The following table gives elastic constant C12 and formation energy for 13 crystals that contain zinc, as calculated by SevenNet 0.13.0 at the SevenNet-l3i5 level.

| crystal | structure | C12 (GPa) | formation energy (eV/atom) |
|---|---|---|---|
| MgZn3SnO6 | R3m | 128.9 | -1.627 |
| ZnCr4SnC2 | P-6m2 | 122.5 | -0.100 |
| Zn5Te4Se | I-4m2 | 23.5 | -0.523 |
| MgZnAgGe | F-43m | 66.2 | 0.021 |
| ZnTe | zinc blende | 38.2 | -0.487 |
| ZnPtSi | half-Heusler | 132.4 | -0.440 |
| ZnPbSe2 | R-3m | 59.2 | -0.458 |
| MgZn2CdSe4 | P3m1 | 38.0 | -0.805 |
| MgZnGeSnO6 | R3 | 121.7 | -1.814 |
| ZnSnTe2 | R-3m | 44.4 | -0.203 |
| CaZn3O4 | P-43m | 98.9 | -1.743 |
| Zn3CdTe4 | P-43m | 35.3 | -0.474 |
| Sc2ZnSi | P4/mmm | 106.5 | -0.566 |

Formation energy: maximum 0.021 eV/atom for MgZnAgGe, minimum -1.814 eV/atom for MgZnGeSnO6. In this table, formation energy does not follow elastic constant C12 in any clear way. For ZnCr4SnC2 and MgZnGeSnO6, elastic constant C12 is nearly the same, 122.5 GPa and 121.7 GPa. Formation energy, at -0.100 eV/atom and -1.814 eV/atom, is clearly different. For the 3 entries that contain oxygen, the mean formation energy is -1.728 eV/atom. It is -0.404 eV/atom for all other entries.